## Crystals that contain oxygen: density and volume per atom

Calculations with PET-OMat-S in UPET 0.3.1 gave density and volume per atom for 8 crystals that contain oxygen. The results are listed below. The mean atomic mass comes from the formula, not from the calculations.

\begin{tabular}{lrrrr}
\hline
crystal & structure & mean atomic mass (u) & density (g/cm³) & volume per atom (Å³) \\
\hline
Ti3Se2O4 & C2 & 41 & 2.65 & 25.4 \\
KAgO & I4/mmm & 54 & 3.92 & 23.0 \\
SnPbO3 & R3m & 75 & 8.61 & 14.4 \\
Zn3Cd2O5 & I-4m2 & 50 & 5.90 & 14.1 \\
Ru2SnPb3O9 & P4/mmm & 72 & 9.14 & 13.2 \\
ZrTa2SiO8 & P-4m2 & 51 & 7.81 & 10.8 \\
HfTi2N2O & I4mm & 53 & 8.34 & 10.6 \\
HfTaGeO6 & Imm2 & 59 & 9.29 & 10.5 \\
\hline
\end{tabular}

HfTaGeO6 has the highest density in the table, 9.29 g/cm³. The lowest density belongs to Ti3Se2O4, with 2.65 g/cm³. A higher density mostly goes with a higher mean atomic mass. ZrTa2SiO8 and KAgO break the trend. The density is higher for ZrTa2SiO8 (7.81 g/cm³) than for KAgO (3.92 g/cm³). The mean atomic mass is lower for ZrTa2SiO8 (51 u) than for KAgO (54 u). The atoms of KAgO are heavier than those of ZrTa2SiO8. Yet KAgO is less dense. The reason is volume. The volume per atom is 23.0 Å³ for KAgO and 10.8 Å³ for ZrTa2SiO8. Density equals mean atomic mass divided by volume per atom. A further exception follows. HfTaGeO6 has a higher density than SnPbO3 (9.29 g/cm³ against 8.61 g/cm³). Its mean atomic mass is lower (59 u against 75 u). Density is mean atomic mass divided by volume per atom. For SnPbO3 the mean atomic mass is higher than for HfTaGeO6. But the volume per atom is 14.4 Å³ against 10.5 Å³. The larger volume makes SnPbO3 the less dense crystal.